**Computed band gap and formation energy in crystals that contain zirconium**

For 10 crystals that contain zirconium, the band gap and formation energy were calculated with PBEsol in GPAW 26.7.0, and the results are collected in the table. The mean atomic mass in the table is not a result of the calculations but follows directly from the chemical formula.

```
crystal     structure  band gap (eV)  formation energy (eV/atom)  mean atomic mass (u)
ZrHf3O8          C2/c          4.308                      -3.522                    63
KScZr2O6         Amm2          3.415                      -3.119                    36
ZrSi5N8           I-4          3.259                      -1.047                    25
ZrHfPb2O6        P4mm          2.110                      -2.542                    78
ZrRuN2           R-3m          0.411                      -0.893                    55
Zr2InBiTe2      P-4m2          0.000                      -0.644                   127
ZrWO4          P4/mmm          0.000                      -2.482                    57
MgZrHf2          Pmm2          0.000                       0.080                   118
Zr5Bi4       P6_3/mcm          0.000                      -0.431                   144
ZrW5N6           C2/m          0.000                      -0.370                    91
```

A mean band gap of 2.458 eV is found for the 4 crystals that contain oxygen, against 0.612 eV for all other entries. The band gap and the formation energy broadly move in opposite directions: where the band gap is larger, the formation energy is mostly lower. ZrRuN2 and ZrWO4 go against this tendency. The band gap of ZrRuN2 is larger (0.411 eV against 0.000 eV), while its formation energy is higher: -0.893 eV/atom against -2.482 eV/atom.